For 14 crystals of two elements, the table gives the transverse speed of sound, density, volume per atom and formation energy. These are calculated values, obtained with r2SCAN in VASP.

```
crystal   structure  transverse speed of sound (km/s)  density (g/cm³)  volume per atom (Å³)  formation energy (eV/atom)
SrHg2        P6/mmm                              1.29              9.4                28.887                     −0.5606
PdSe2          Pa-3                              1.48              7.2                20.222                     −0.2882
CdTe      rock salt                              1.78              7.1                28.161                     −0.3942
GaSb           R-3m                              2.42              5.5                29.127                     −0.1489
ThRh3    Cu3Au type                              2.47             13.0                17.311                     −0.7433
HfRu      CsCl type                              2.83             13.8                16.791                     −0.9038
LaMg3         Fm-3m                              2.93              3.4                26.241                     −0.1547
TaS4         P4/mcc                              3.26              5.5                18.774                     −0.6343
NiRu         P4/mmm                              3.35             11.0                12.076                      0.1803
LiCl      rock salt                              3.36              2.1                16.496                     −2.0830
Mn3Fe    Cu3Au type                              4.12              8.9                10.312                      0.5714
NbP         WC type                              4.31              6.4                15.988                     −1.0958
Cr2Al        I4/mmm                              4.34              5.9                12.282                      0.0264
ScH2       fluorite                              5.13              2.9                 9.051                     −0.7528
```

The transverse speed of sound is highest for ScH2, with 5.13 km/s, and lowest for SrHg2, with 1.29 km/s. In general, crystals with a larger volume per atom have a lower transverse speed of sound, although the relation is only approximate. The trend does not hold for GaSb and PdSe2. With 29.127 Å³ against 20.222 Å³, GaSb has the larger volume per atom, and still its transverse speed of sound, at 2.42 km/s, is higher than that of PdSe2, at 1.48 km/s.